# Crystals of space group Cm: band gap, effective hole mass and effective electron mass

The band gap, effective hole mass and effective electron mass given here for 7 crystals of space group Cm are calculated values (vdW-DF-cx, SIESTA). Structural relaxation was carried out beforehand with PBE. Mean atomic masses were computed from the formula of each crystal and are not results of the calculations.

| crystal | mean atomic mass (u) | band gap (eV) | hole mass (mₑ) | electron mass (mₑ) |
|---|---|---|---|---|
| GaAlSb2 | 85.1 | 0.477 | 0.08 | 0.033 |
| MgZn4CdO6 | 41.2 | 0.883 | 0.52 | 0.165 |
| Sc2Al2InN5 | 32.9 | 1.613 | 0.56 | 0.542 |
| Sc2Ga2InN5 | 41.4 | 1.663 | 0.49 | 0.197 |
| Sc3GaB2N6 | 25.9 | 1.694 | 1.03 | 1.550 |
| Sc2AlGaInN5 | 37.1 | 1.697 | 0.49 | 0.535 |
| Sc2AlGaB2N6 | 24.4 | 2.100 | 0.98 | 2.630 |

Crystals with a larger effective hole mass tend to have a lower mean atomic mass, although not without exception. Although the effective hole mass of MgZn4CdO6 (0.52 mₑ) is larger than that of Sc2AlGaInN5 (0.49 mₑ), the mean atomic mass of MgZn4CdO6 (41.2 u) is higher than that of Sc2AlGaInN5 (37.1 u).